I ran PBEsol calculations in Quantum ESPRESSO on 10 crystals that contain gallium to get their band gap and formation energy. The table gives the results. Mean atomic masses follow from the formulas and are given here only for comparison.

```
crystal,structure,mean atomic mass (u),band gap (eV),formation energy (eV/atom)
AlGa2InAsP3,Imm2,56.1,0.804,-0.350
AlGa3SbP3,P3m1,56.4,0.000,-0.269
AlGa2InP3N,Cm,48.5,0.000,-0.313
Ga5InAs2N4,Cm,55.8,0.000,-0.222
ScGaSeS2,P2/m,51.6,0.000,-0.986
Al3Ga3Sb2As2P2,Pm,62.1,0.000,-0.268
AlGa2InAs2N2,P3m1,57.4,0.000,-0.042
Zn2GaAgS4,Ama2,54.6,0.353,-0.631
Ga4CO4,Cmc2_1,39.4,2.756,-1.381
GaIn3N4,P2/m,58.8,0.000,0.104
```

In this set the formation energy is lowest for Ga4CO4 (-1.381 eV/atom) and highest for GaIn3N4 (0.104 eV/atom). There is a tendency for the formation energy to be higher in crystals whose mean atomic mass is higher, but it does not hold for every pair. An exception I find is AlGa3SbP3, whose mean atomic mass (56.4 u) is higher than that of Ga5InAs2N4 (55.8 u) while its formation energy (-0.269 eV/atom) is lower than that of Ga5InAs2N4 (-0.222 eV/atom). I see the same kind of exception for Al3Ga3Sb2As2P2 and AlGa2InAs2N2. With 62.1 u, Al3Ga3Sb2As2P2 has a higher mean atomic mass than AlGa2InAs2N2 with 57.4 u, but its formation energy of -0.268 eV/atom is lower than the -0.042 eV/atom of AlGa2InAs2N2. Mean formation energy: -0.165 eV/atom over the 5 crystals that contain indium, -0.707 eV/atom over the rest.